**Poisson's ratio, Debye temperature, longitudinal speed of sound and volume per atom of crystals of two elements**

The data set covers 11 crystals of two elements. For each of them the table gives the Poisson's ratio, Debye temperature, longitudinal speed of sound and volume per atom, calculated with AM05 in SIESTA 5.4.2.

| crystal | structure | Poisson's ratio | elastic Debye temperature (K) | longitudinal speed of sound (km/s) | volume per atom (Å³) |
|---|---|---|---|---|---|
| La2O3 | P-3m1 | 0.3183 | 359.05 | 5.3 | 16.2 |
| Mg2Pb | antifluorite | 0.2530 | 237.82 | 3.8 | 27.1 |
| LuAu | CsCl type | 0.3194 | 216.12 | 3.5 | 21.0 |
| ZrC | rock salt | 0.2060 | 714.11 | 8.3 | 12.7 |
| InAs | zinc blende | 0.2866 | 238.48 | 4.0 | 28.9 |
| CsBr | CsCl type | 0.2498 | 135.13 | 2.4 | 40.0 |
| AlNi | R-3m | 0.3065 | 503.41 | 6.6 | 12.2 |
| AlNi | CsCl type | 0.3017 | 530.20 | 6.8 | 11.7 |
| CaPd2 | cubic Laves | 0.3174 | 310.22 | 4.7 | 18.3 |
| ZrO2 | P4_2/nmc | 0.3226 | 540.22 | 7.1 | 11.2 |
| HfSi2 | Fddd | 0.2000 | 486.63 | 6.0 | 15.6 |

I see a tendency for crystals with a larger volume per atom to have a lower longitudinal speed of sound, with some exceptions. ZrC has a larger volume per atom than AlNi (CsCl type) (12.7 Å³ against 11.7 Å³), yet its longitudinal speed of sound is higher (8.3 km/s against 6.8 km/s). In this table CsBr reaches the largest volume per atom, 40.0 Å³, while ZrO2 has the smallest volume per atom, 11.2 Å³.